For 11 crystals that contain tin, the minimum direct gap and effective electron mass were calculated in GPAW 26.7.0 with local orbitals at the PBEsol level and are listed below. The crystal structures had been relaxed with r2SCAN before these calculations. Mean atomic mass in the table comes from the chemical formula, not from the calculations.

```
crystal,structure,minimum direct gap (eV),electron mass (mₑ),mean atomic mass (u)
Si2SnCO8,C2,2.962,0.6,26.2
Ti2SiSnO8,Imm2,1.427,1.4,30.9
Zr2SiSnO8,Imm2,2.229,0.4,38.1
TiSnO3,I4/m,1.205,1.0,42.9
Sn2OF5,C2/m,2.487,0.5,43.6
Hf2SiSnO8,Imm2,2.358,0.4,52.6
SiGeSn2Se4S4,C2,1.835,0.3,65.2
TiGeSn2Se4S4,C2,0.952,0.8,66.8
Sn4Se5S3,Cm,0.419,0.3,80.5
AlAgSnTe4,I-4,0.783,0.4,109.1
SnPb2Te2Se,P-3m1,0.379,0.1,144.5
```

Crystals with a higher mean atomic mass mostly have a smaller minimum direct gap, though not in every case. Against the tendency, Sn2OF5 shows a higher mean atomic mass than Ti2SiSnO8 (43.6 u vs. 30.9 u), while its minimum direct gap is larger (2.487 eV vs. 1.427 eV). Splitting the table, the 6 crystals that contain oxygen average 2.111 eV in minimum direct gap, while the remaining ones average 0.874 eV.